Listed are 7 crystals that contain sulfur with their net spin moment per atom and band gap, as calculated in VASP with PBE0. The structures used here came from an earlier relaxation with PBE. The mean atomic mass was derived from the formula alone.

```
crystal   structure  mean atomic mass (u)  net moment per atom (μB)  band gap (eV)
MnCd4S5        P3m1                    66                       0.5            2.4
MnCdS2           Cm                    58                       0.0            3.3
CrAgS2          R3m                    56                       0.8            2.4
MnZn4S5        P3m1                    48                       0.5            3.0
ZnCr2S4      spinel                    43                       0.9            2.4
NaCrP2S7         C2                    33                       0.3            3.6
Na5CoSO2     P4/mmm                    26                       0.2            3.2
```

In most pairs of crystals, the one with the larger net spin moment per atom had the smaller band gap. Against this tendency, NaCrP2S7 had a larger net spin moment per atom than MnCdS2 (0.3 μB and 0.0 μB) but a larger band gap (3.6 eV and 3.3 eV).